**Lattice parameter a and minimum direct gap across crystals with the half-Heusler structure, computed values**

For 9 crystals with the half-Heusler structure we computed the lattice parameter a and minimum direct gap with WC in SIESTA 5.4.2, and the results are collected in the table.

| crystal | a (Å) | minimum direct gap (eV) |
|---|---|---|
| KLiO | 5.7771 | 2.740 |
| TiNF | 4.8863 | 2.289 |
| ZrCoBi | 6.1509 | 1.606 |
| TaFeSb | 5.9128 | 1.454 |
| TiRuTe | 6.1155 | 1.336 |
| ScAuSn | 6.4397 | 1.325 |
| ZrRuTe | 6.2931 | 1.153 |
| NbFeSb | 5.9197 | 1.127 |
| HfRuTe | 6.2627 | 0.266 |

The lattice parameter a spans the range from 4.8863 Å for TiNF to 6.4397 Å for ScAuSn. A smaller lattice parameter a is usually found in the crystals with a larger minimum direct gap, although not in every case. The tendency does not hold for ZrCoBi and NbFeSb. The minimum direct gap of ZrCoBi is larger, 1.606 eV compared with 1.127 eV, but its lattice parameter a, 6.1509 Å, is larger than that of NbFeSb, 5.9197 Å. In TiRuTe 6.1155 Å, ZrRuTe 6.2931 Å, HfRuTe 6.2627 Å a single element steps down its group while the rest stays the same. The lattice parameter a does not follow a single direction along this series.